### Computed minimum direct gaps of selected crystals that contain magnesium

Table contents: minimum direct gaps of 13 crystals that contain magnesium, from HSE06@PBE calculations performed with GPAW 26.7.0. Crystal structures were relaxed beforehand with PBE. Unlike the other columns, the mean atomic mass follows from the chemical formula rather than from calculation.

```
crystal,structure,minimum direct gap (eV),mean atomic mass (u)
Mg2GeSnN4,Pc,2.8,37.00
MgSnO2,Pm,2.9,43.75
MgSeO,R3,2.5,39.76
MgGeO3,R-3,5.4,28.99
MgSnSeS,R3m,1.1,63.51
MgCdB4C4,P2/m,1.7,22.80
MgSnO3,R-3,4.3,38.20
MgBe3O4,P3m1,6.4,14.42
MgGeSn2N4,C2,1.5,48.80
SrMg2Sb2,P-3m1,2.1,75.95
MgZn2Hg3S6,P3m1,1.2,79.10
MgCdSe2,P6_3mc,2.1,73.66
MgSO4,Cmcm,7.5,20.06
```

A larger minimum direct gap is mostly accompanied by a lower mean atomic mass. Compared with MgCdB4C4, MgSnO2 has a larger minimum direct gap (2.9 eV against 1.7 eV), while its mean atomic mass is higher (43.75 u against 22.80 u). Mean minimum direct gap: 4.8 eV for the 6 crystals that contain oxygen, 1.8 eV for the rest. The largest minimum direct gap is found for MgSO4, the smallest minimum direct gap for MgSnSeS.